Let's start with the table. It holds the Fermi velocity and elastic constant C44 of 13 elemental crystals, all computed with PBEsol in Quantum ESPRESSO.

| crystal | structure | mean Fermi velocity (×10⁵ m/s) | C44 (GPa) |
|---|---|---|---|
| Cd | R-3m | 14.3 | 17 |
| Si | Pm-3m | 13.2 | 10 |
| In | I4/mmm | 15.2 | 13 |
| Mg | bcc | 11.3 | 32 |
| Li | R-3m | 7.7 | 5 |
| Ag | P6_3/mmc | 13.5 | 27 |
| La | hcp | 3.6 | 9 |
| Pb | diamond | 8.2 | 13 |
| La | P6_3/mmc | 3.0 | 15 |
| Zr | P6/mmm | 3.4 | 33 |
| Sr | hcp | 2.5 | 6 |
| Mg | R-3m | 10.2 | 18 |
| Sc | bcc | 2.3 | 33 |

Knowing the elastic constant C44 of a crystal here doesn't let you guess its Fermi velocity. There is no clear pattern between them.